Listed below are 12 crystals of space group P2_1/m that contain silicon. Their shear modulus, bulk modulus and maximum zone-centre phonon frequency without LO shift were calculated in UPET with PET-OMat-S.

```
crystal	shear modulus (GPa)	bulk modulus (GPa)	max. phonon at Γ, no LO shift (cm⁻¹)
SiGeSnN4	70.3	164.7	935
TiPdSi2	41.4	138.0	457
Ti2CoNiSi2	87.2	168.6	428
HfTaSiGe	54.4	146.8	423
TiIrSi2	53.0	165.1	419
Ti2NiIrSi2	88.2	185.5	412
NiIrSiGe	67.0	165.7	402
Ir2SiGe	75.4	189.6	397
VPt2Si	41.6	139.8	390
Ru2SiGe	88.0	192.9	384
Ni3Si2Ge	55.4	156.8	381
PdPtSiGe	49.0	138.6	352
```

Maximum zone-centre phonon frequency without LO shift and bulk modulus show no clear relation in this table. Maximum zone-centre phonon frequency without LO shift is highest for SiGeSnN4 (935 cm⁻¹) and lowest for PdPtSiGe (352 cm⁻¹). The maximum zone-centre phonon frequency without LO shift of Ir2SiGe (397 cm⁻¹) is close to that of VPt2Si (390 cm⁻¹), while their bulk modulus differs clearly, 189.6 GPa against 139.8 GPa.